All values of density of states near the Fermi level and mean nearest-neighbour distance in the table refer to 6 single layers and were computed with Quantum ESPRESSO at the AM05 level.

\begin{tabular}{lrr}
\hline
crystal & DOS within 0.2 eV of the Fermi level (states/eV per atom) & mean nearest-neighbour distance (Å) \\
\hline
TiSnS4 & 0.136 & 2.4594 \\
NbSnS4 & 0.456 & 2.4850 \\
TiTe2 & 0.482 & 2.7481 \\
TaNbSe2S2 & 0.520 & 2.4971 \\
Pd2TeSe & 0.716 & 2.5104 \\
Mn2TeSe & 0.930 & 2.3983 \\
\hline
\end{tabular}

Comparing the mean nearest-neighbour distance with the density of states near the Fermi level, we find no clear trend in this table. Among the crystals in the table, Mn2TeSe has the highest density of states near the Fermi level (0.930 states/eV per atom), whereas TiSnS4 has the lowest (0.136 states/eV per atom).